# Table of formation energy, lattice parameter a and density of states near the Fermi level for crystals of space group Pm-3m that contain carbon

Listed are 16 crystals of space group Pm-3m that contain carbon. For each, formation energy, lattice parameter a and density of states near the Fermi level were calculated with LDA, using GPAW.

```
crystal   formation energy (eV/atom)  a (Å)  DOS within 0.2 eV of the Fermi level (states/eV per atom)
Zr3HfCN3                      -1.909   4.53                                                      0.276
HfTi3CN3                      -1.853   4.29                                                      0.332
HfNb3CN3                      -1.427   4.39                                                      0.442
HfTa3CN3                      -1.374   4.39                                                      0.379
Hf4BC3                        -0.853   4.62                                                      0.259
Sc3InC                        -0.766   4.45                                                      0.154
Ti3InC                        -0.649   4.16                                                      0.670
Sc3AlC                        -0.639   4.42                                                      0.263
TaV3C4                        -0.507   4.20                                                      0.526
NbV3C4                        -0.486   4.19                                                      0.528
HfV3C4                        -0.484   4.24                                                      0.523
ZrV3C4                        -0.448   4.25                                                      0.533
Ta3InC                        -0.072   4.27                                                      1.323
YAg3C                          0.505   4.34                                                      0.728
ScAg3C                         0.546   4.25                                                      0.820
HfAg3C                         0.872   4.25                                                      0.930
```

In most cases, the larger the lattice parameter a, the lower the density of states near the Fermi level. One exception: lattice parameter a is 4.27 Å for Ta3InC and 4.19 Å for NbV3C4, while density of states near the Fermi level is 1.323 states/eV per atom for Ta3InC and 0.528 states/eV per atom for NbV3C4, so the density of states near the Fermi level of Ta3InC is higher despite its larger lattice parameter a. Crystals that contain vanadium (4 entries) have a mean lattice parameter a of 4.22 Å, the others one of 4.36 Å. Lattice parameter a: maximum 4.62 Å for Hf4BC3, minimum 4.16 Å for Ti3InC.